**A worked example: Young's modulus, formation energy and elastic constant C12 in crystals that contain calcium**

Each row of the table is one of 9 crystals that contain calcium, and the columns give the Young's modulus, formation energy and elastic constant C12. These values were obtained by calculation with SevenNet-l3i5 in SevenNet.

| crystal | Young's modulus (GPa) | formation energy (eV/atom) | C12 (GPa) |
|---|---|---|---|
| Na3CaLaSe4 (P-43m) | 27.9 | -1.34 | 29.9 |
| BaCa4Si3 (P4/mmm) | 48.7 | -0.42 | 26.6 |
| CaZrAu2Sn2 (R3m) | 53.4 | -0.65 | 63.6 |
| Ca2ZnCdSe4 (P4/mmm) | 68.5 | -1.17 | 34.5 |
| Ca2MgZn3O6 (R3) | 80.3 | -2.07 | 77.7 |
| SrCaCu2O4 (P4/mmm) | 152.8 | -1.75 | 135.7 |
| Ca2ZrPbO6 (P4/mmm) | 163.0 | -2.26 | 115.8 |
| CaSc2HfO6 (R3) | 176.8 | -3.44 | 130.8 |
| BaCaZr2O6 (P4/mmm) | 184.7 | -3.15 | 80.2 |

In this table, formation energy and Young's modulus tend to pull against each other, with a higher formation energy in most cases pairing with a lower Young's modulus. CaZrAu2Sn2 and Na3CaLaSe4 run against this tendency. CaZrAu2Sn2 has the higher formation energy of the two (-0.65 eV/atom and -1.34 eV/atom), while its Young's modulus is higher (53.4 GPa and 27.9 GPa).